Formation energy, effective electron mass, mean nearest-neighbour distance and density in a set of crystals that contain silver

The table below gives the formation energy, effective electron mass, mean nearest-neighbour distance and density of 6 crystals that contain silver, calculated with PW91 in GPAW 26.7.0.

| crystal | formation energy (eV/atom) | electron mass (mₑ) | mean nearest-neighbour distance (Å) | density (g/cm³) |
|---|---|---|---|---|
| K5AgS3 (P-62m) | −0.8534 | 0.321 | 2.90 | 2.21 |
| K5AgTe3 (P-62m) | −0.8184 | 0.254 | 3.16 | 2.86 |
| Ca2InAgO4 (P4/mmm) | −1.7047 | 0.351 | 2.17 | 4.39 |
| Sr2InAgO4 (P4/mmm) | −1.8148 | 0.310 | 2.21 | 5.31 |
| Ba2LiAgF6 (Fm-3m) | −2.9581 | 0.513 | 2.20 | 5.39 |
| Ba2InAgO4 (P4/mmm) | −1.8450 | 0.267 | 2.26 | 6.10 |

The mean nearest-neighbour distance is largest for K5AgTe3 and smallest for Ca2InAgO4, with values of 3.16 Å and 2.17 Å. On the whole, the mean nearest-neighbour distance and the effective electron mass move in opposite directions: a larger mean nearest-neighbour distance mostly goes with a smaller effective electron mass. For K5AgS3 and Sr2InAgO4, the relation is reversed. The mean nearest-neighbour distance of K5AgS3 is larger (2.90 Å against 2.21 Å), but its effective electron mass is larger (0.321 mₑ against 0.310 mₑ). A similar mean nearest-neighbour distance does not mean a similar effective electron mass. For Sr2InAgO4 and Ba2LiAgF6, the mean nearest-neighbour distance is 2.21 Å and 2.20 Å, while the effective electron mass is 0.310 mₑ and 0.513 mₑ.